Minimum optical phonon frequency, elastic constant C12, density and elastic constant C33 of crystals that contain nitrogen

Each row gives one of 12 crystals that contain nitrogen. The columns hold the minimum optical phonon frequency, elastic constant C12, density and elastic constant C33, as calculated with MACE-MPA-0 in MACE 0.3.16.

```
crystal            min. optical phonon at Γ (cm⁻¹)  C12 (GPa)  density (g/cm³)  C33 (GPa)
Ta2NbN3 (R32)                               150.18      285.6             12.6     770.35
Nb4WC2N3 (P-6m2)                             71.16      279.1              9.4     695.98
Ti4CN3 (P-3m1)                              100.58      141.9              5.1     542.26
HfV5CN5 (P3m1)                               66.72      155.0              7.4     497.88
ScBN2 (R3m)                                 151.90      296.9              3.4     416.44
NbCr2WN2 (P4/nmm)                            40.53      252.6             10.3     401.12
Ta2WN3 (P3)                                  63.11      293.2             14.8     398.28
YSc2GaN4 (P4/mmm)                          -213.67       65.1              5.2     364.37
Ta3W3N4 (P4mm)                               46.54      347.9             16.3     323.36
Al5InPN5 (P3m1)                              56.34       96.5              3.8     262.19
InBSbN (R3m)                                 65.16       44.1              6.0     125.91
RbMnCuN2 (P-4m2)                             44.38       20.5              4.6      88.23
```

Where the elastic constant C33 is higher, the minimum optical phonon frequency is mostly higher too. Compare NbCr2WN2 with InBSbN. The elastic constant C33 of NbCr2WN2 is higher, at 401.12 GPa versus 125.91 GPa. Its minimum optical phonon frequency, at 40.53 cm⁻¹ versus 65.16 cm⁻¹, is lower all the same. ScBN2 has the highest minimum optical phonon frequency in the table, at 151.90 cm⁻¹. YSc2GaN4 has the lowest, at -213.67 cm⁻¹. Any phonon frequency below zero in the table is an imaginary frequency. Such a frequency shows that the structure is not stable as given.